Below are minimum optical phonon frequency, Young's modulus and volume per atom of 10 crystals that contain molybdenum. The values come from PET-OMat-S calculations run in UPET.

```
crystal    structure  min. optical phonon at Γ (cm⁻¹)  Young's modulus (GPa)  volume per atom (Å³)
Ta5Mo3           R32                             82.7                    207                17.624
FeMoBiP           Pm                             68.2                    100                17.031
AgMo          P2_1/m                             93.9                    144                16.747
Nb2WMo3         Cmm2                             62.4                    220                16.629
NbRuMo2      Heusler                             43.3                    219                15.912
FeMoGe         P-62m                             55.7                    188                13.683
AlMoC2         P-6m2                            206.2                    201                11.645
ZrMoN2        P4/mmm                           −163.3                    245                11.114
ZrHf2MoO8       Amm2                             88.6                    236                11.037
Mo3Si3C5          Cm                            140.1                    261                10.489
```

Of all entries, Ta5Mo3 shows the largest volume per atom (17.624 Å³) and Mo3Si3C5 the smallest (10.489 Å³). The table shows volume per atom falling as Young's modulus rises. Crystals with a higher Young's modulus mostly have a smaller volume per atom. The tendency does not hold for Nb2WMo3 and AlMoC2. Despite a higher Young's modulus (220 GPa against 201 GPa), Nb2WMo3 has a larger volume per atom, 16.629 Å³ against 11.645 Å³. A further case runs against the trend. AgMo has a Young's modulus of 144 GPa and a volume per atom of 16.747 Å³, while Ta5Mo3 has 207 GPa and 17.624 Å³, so Ta5Mo3 has the higher Young's modulus of the two, yet its volume per atom is larger. Read a negative number in the phonon table as an imaginary frequency. A mode of this kind shows that the structure is not stable in this arrangement.